## Calculated minimum direct gaps of crystals of space group P3m1 that contain nitrogen

The following table holds calculated values. It gives the minimum direct gaps for 13 crystals of space group P3m1 that contain nitrogen. The calculations used LDA in Quantum ESPRESSO 7.5. Before these calculations, the structures were relaxed with another method. That method was PBE. Mean atomic mass comes directly from the formula. The calculations do not produce it.

```
crystal    minimum direct gap (eV)  mean atomic mass (u)
GaSbN2                         0.7                  54.9
YAlBN3                         2.0                  28.1
ScAlInN3                       1.5                  38.1
Al3InN4                        1.4                  31.5
AlB5N6                         4.6                  13.8
ScGaN2                         2.2                  35.7
Sc2Al3BN6                      2.4                  22.1
Y2Al3BN6                       2.0                  29.5
Ga2InBN4                       0.8                  40.1
GaAl3N4                        3.2                  25.8
Al4InBN6                       1.3                  26.5
AlInBN3                        0.2                  32.4
YAl3N4                         2.5                  28.2
```

The minimum direct gap ranges from 0.2 eV for AlInBN3 to 4.6 eV for AlB5N6. Crystals with a larger minimum direct gap mostly have a lower mean atomic mass. ScGaN2 and Al4InBN6 go against this tendency. The minimum direct gap of ScGaN2 is larger, at 2.2 eV against 1.3 eV. Yet its mean atomic mass is higher, at 35.7 u against 26.5 u.

The calculations do not settle whether all of these crystals can be made. Some of them are purely hypothetical.